This table covers 10 aluminium vacancies. It shows the outward shift of the neighbours, density of states near the Fermi level and maximum shift of a host atom of each. The values were computed with r2SCAN, using the unnamed code.

| crystal | crystal structure | defect | mean outward shift of neighbours (Å) | DOS within 0.4 eV of the Fermi level (states/eV per atom) | max. shift of a host atom (Å) |
|---|---|---|---|---|---|
| TiNbAl12W2 | I4/mmm | Al vacancy (next to 8 Al, 1 Nb, 1 Ti and 2 W), cell of 31 atoms | -0.052 | 0.25 | 0.134 |
| Al2Cu | Cmcm | Al vacancy (next to 6 Al and 6 Cu), cell of 35 atoms | -0.062 | 0.33 | 0.508 |
| Nb3AlC2 | P6_3/mmc | Al vacancy, cell of 47 atoms | -0.010 | 0.34 | 0.079 |
| Al5Cu | P-3m1 | Al vacancy (site 2 of 5), cell of 47 atoms | -0.032 | 0.34 | 0.080 |
| AlAs | rock salt | Al vacancy, cell of 53 atoms | 0.083 | 0.37 | 0.083 |
| Ti2NbAl9 | C2/m | Al vacancy (site 5 of 5), cell of 35 atoms | -0.024 | 0.41 | 0.063 |
| ThAl8Fe4 | I4/mmm | Al vacancy (14-fold site), cell of 25 atoms | -0.012 | 0.56 | 0.143 |
| Al4RhRu3 | Im-3m | Al vacancy, cell of 31 atoms | -0.051 | 0.69 | 0.076 |
| La3AlO | Pm-3m | Al vacancy, cell of 39 atoms | 0.056 | 0.71 | 0.056 |
| Ti5AlSb2 | I4/mcm | Al vacancy, cell of 31 atoms | -0.024 | 0.96 | 0.044 |

The Al vacancy in Ti5AlSb2 has the highest density of states near the Fermi level in the table, at 0.96 states/eV per atom. The Al vacancy in TiNbAl12W2 has the lowest, at 0.25 states/eV per atom. Crystals with a larger maximum shift of a host atom mostly have a lower density of states near the Fermi level. This is a tendency, not a strict rule. An exception: the Al vacancy in ThAl8Fe4 has a maximum shift of a host atom of 0.143 Å, above the 0.079 Å of the Al vacancy in Nb3AlC2. Its density of states near the Fermi level, 0.56 states/eV per atom, is higher than the 0.34 states/eV per atom of the Al vacancy in Nb3AlC2. Split the table by whether the crystals contain niobium. The 3 that do have a mean density of states near the Fermi level of 0.33 states/eV per atom. The rest have 0.57 states/eV per atom.